**Calculated effective electron mass and minimum direct gap of crystals of space group P6_3/mmc that contain oxygen**

Listed below are the effective electron mass and minimum direct gap of 13 crystals of space group P6_3/mmc that contain oxygen, as calculated using mBJ and the VASP code. Structural relaxation had been carried out beforehand using r2SCAN. The mean atomic mass listed in the table follows from the composition and requires no calculation.

```
crystal,mean atomic mass (u),electron mass (mₑ),minimum direct gap (eV)
Li2CO3,12,3.14,6.658
ScInO3,42,0.46,4.247
Ag2CO3,46,0.61,2.698
YInCd2O5,57,0.41,2.695
Na2CO3,18,2.57,7.421
Zn4AlInO7,40,0.40,2.928
ScZn4AlO7,34,0.43,3.640
ScGaO3,33,0.48,5.241
K2CO3,23,0.68,7.396
ScAlO3,24,1.83,5.846
AlInCd2O5,50,0.31,1.863
Zn4AlGaO7,36,0.42,2.723
LiNbO2,33,1.87,1.889
```

The data indicate an inverse tendency: where the effective electron mass is larger, the mean atomic mass is mostly lower. Not all crystals follow this pattern. The effective electron mass is larger for Ag2CO3 (0.61 mₑ) than for ScZn4AlO7 (0.43 mₑ), whereas the mean atomic mass of Ag2CO3 (46 u) is higher than that of ScZn4AlO7 (34 u). A further exception is found for ScInO3 and Zn4AlGaO7. Although ScInO3 has the larger effective electron mass (0.46 mₑ against 0.42 mₑ), its mean atomic mass is higher than that of Zn4AlGaO7 (42 u against 36 u). Of all entries, Li2CO3 shows the largest effective electron mass, 3.14 mₑ, and AlInCd2O5 the smallest, 0.31 mₑ. Replacing one element by the next member of its group lowers the effective electron mass each time: Li2CO3 3.14 mₑ, Na2CO3 2.57 mₑ, K2CO3 0.68 mₑ.